## Values of work function and density of states near the Fermi level for films that contain zirconium

Each row holds one of 12 films that contain zirconium. The columns give work function and density of states near the Fermi level. The values come from calculations with r2SCAN in GPAW. Relaxation of the structures was done separately, with PBEsol.

```
crystal             crystal structure                     film  work function (eV)  DOS within 0.2 eV of the Fermi level (states/eV per atom)
Zr2Ir(101)                     I4/mcm                    8.5 Å                3.73                                                      0.977
ZrHfN2(100)                      Pmmn                    4.7 Å                3.77                                                      0.568
ZrCuSiAs(100)                  P4/nmm                    5.5 Å                4.63                                                      0.564
Zr3Ga2(100)                    P4/mbm                    3.6 Å                3.86                                                      1.430
ZrHf2WC4(010)                    C2/m                    4.8 Å                3.62                                                      0.361
ZrCuSiP(100)                   P4/nmm                    7.1 Å                4.72                                                      0.453
ZrTi(111)                           –  10 Å, Ti at the surface                3.81                                                      1.197
ZrTiSi2(100)                   Pmn2_1                    5.6 Å                3.87                                                      0.460
ZrTiCo2(110)                        –   8 Å, Zr at the surface                3.53                                                      0.665
Zr5Be3Ga2B5(11-20)                  –   8 Å, Ga at the surface                4.51                                                      0.434
ZrSi2(001)                       Fddd                   11.2 Å                3.31                                                      0.432
Zr2Ag(001)                     I4/mmm                   17.9 Å                3.77                                                      0.934
```

In this table the density of states near the Fermi level and the work function show no clear relation. Of the crystals in the table, ZrCuSiP(100) has the largest work function, at 4.72 eV. The smallest work function belongs to ZrSi2(001), at 3.31 eV. For Zr5Be3Ga2B5(11-20) the density of states near the Fermi level is 0.434 states/eV per atom, close to the 0.432 states/eV per atom of ZrSi2(001). The work function of Zr5Be3Ga2B5(11-20), 4.51 eV, differs clearly from the 3.31 eV of ZrSi2(001).